Basal-plane phonon-limited resistivity at 300 K, minimum optical phonon frequency and volume per atom of crystals that contain scandium

Here we look at 9 crystals that contain scandium. For each of them the table gives the basal-plane phonon-limited resistivity at 300 K, minimum optical phonon frequency and volume per atom, calculated with r2SCAN in the unnamed plane-wave code.

```json
[
  {"crystal": "Sc2Al", "structure": "P6_3/mmc", "basal-plane phonon-limited resistivity at 300 K (μΩ cm)": 106.77, "min. optical phonon at Γ (cm⁻¹)": 94.3, "volume per atom (Å³)": 21.26},
  {"crystal": "Sc2In", "structure": "P6_3/mmc", "basal-plane phonon-limited resistivity at 300 K (μΩ cm)": 96.66, "min. optical phonon at Γ (cm⁻¹)": 72.2, "volume per atom (Å³)": 23.03},
  {"crystal": "ScTe", "structure": "NiAs type", "basal-plane phonon-limited resistivity at 300 K (μΩ cm)": 62.78, "min. optical phonon at Γ (cm⁻¹)": 119.4, "volume per atom (Å³)": 25.66},
  {"crystal": "ScIrSi3", "structure": "I4mm", "basal-plane phonon-limited resistivity at 300 K (μΩ cm)": 35.91, "min. optical phonon at Γ (cm⁻¹)": 88.5, "volume per atom (Å³)": 16.19},
  {"crystal": "ScNbC2", "structure": "R-3m", "basal-plane phonon-limited resistivity at 300 K (μΩ cm)": 26.04, "min. optical phonon at Γ (cm⁻¹)": 186.3, "volume per atom (Å³)": 11.77},
  {"crystal": "ScTiN2", "structure": "R-3m", "basal-plane phonon-limited resistivity at 300 K (μΩ cm)": 15.47, "min. optical phonon at Γ (cm⁻¹)": 222.8, "volume per atom (Å³)": 10.30},
  {"crystal": "ScZrN2", "structure": "R-3m", "basal-plane phonon-limited resistivity at 300 K (μΩ cm)": 13.03, "min. optical phonon at Γ (cm⁻¹)": 199.1, "volume per atom (Å³)": 11.71},
  {"crystal": "ScHfN2", "structure": "R-3m", "basal-plane phonon-limited resistivity at 300 K (μΩ cm)": 10.86, "min. optical phonon at Γ (cm⁻¹)": 182.7, "volume per atom (Å³)": 11.47},
  {"crystal": "ScB2", "structure": "P6/mmm", "basal-plane phonon-limited resistivity at 300 K (μΩ cm)": 8.45, "min. optical phonon at Γ (cm⁻¹)": 418.6, "volume per atom (Å³)": 10.05}
]
```

The basal-plane phonon-limited resistivity at 300 K of Sc2Al, 106.77 μΩ cm, is the highest in the table, while that of ScB2, 8.45 μΩ cm, is the lowest. If we compare the volume per atom with the basal-plane phonon-limited resistivity at 300 K, we see a general tendency for a larger volume per atom to come with a higher basal-plane phonon-limited resistivity at 300 K. The tendency is not without exceptions. Compare ScTe with Sc2Al: the volume per atom of ScTe, 25.66 Å³, is larger than the 21.26 Å³ of Sc2Al, and yet the basal-plane phonon-limited resistivity at 300 K of ScTe, 62.78 μΩ cm, is lower than that of Sc2Al, 106.77 μΩ cm. The mean basal-plane phonon-limited resistivity at 300 K is 13.12 μΩ cm for the 3 crystals that contain nitrogen, and 56.10 μΩ cm for those that do not. The series ScTiN2 15.47 μΩ cm, ScZrN2 13.03 μΩ cm, ScHfN2 10.86 μΩ cm differs in a single element, taken further down the same group each time. Along it the basal-plane phonon-limited resistivity at 300 K drops at every step.